### Table of band gap and mean nearest-neighbour distance for films with (110) faces that contain arsenic

This file holds band gap and mean nearest-neighbour distance for 6 films with (110) faces that contain arsenic. The values come from PBEsol calculations run in GPAW.

| crystal | crystal structure | film | band gap (eV) | mean nearest-neighbour distance (Å) |
|---|---|---|---|---|
| BAs(110) | zinc blende | 13.5 Å | 0.24 | 2.04 |
| Al7Sb2As5(110) | – | 14 Å, Sb at the surface | 0.23 | 2.47 |
| AlSn2As3(110) | – | 12 Å, Al at the surface | 0.00 | 2.65 |
| NbAs2(110) | C2/m | 9.3 Å | 0.00 | 2.58 |
| Al2SbAs(110) | – | 8 Å, Sb at the surface | 0.45 | 2.48 |
| TaAs(110) | I4_1md | 7.3 Å | 0.00 | 2.53 |

Among these crystals, the mean nearest-neighbour distance of AlSn2As3(110) is largest, at 2.65 Å. The mean nearest-neighbour distance of BAs(110) is smallest, at 2.04 Å. As a rule of thumb, a larger mean nearest-neighbour distance comes with a smaller band gap in this table. Some crystals do not follow it. Al2SbAs(110) is an exception. Its mean nearest-neighbour distance is larger than that of BAs(110) (2.48 Å against 2.04 Å). Yet its band gap is larger: 0.45 eV against 0.24 eV.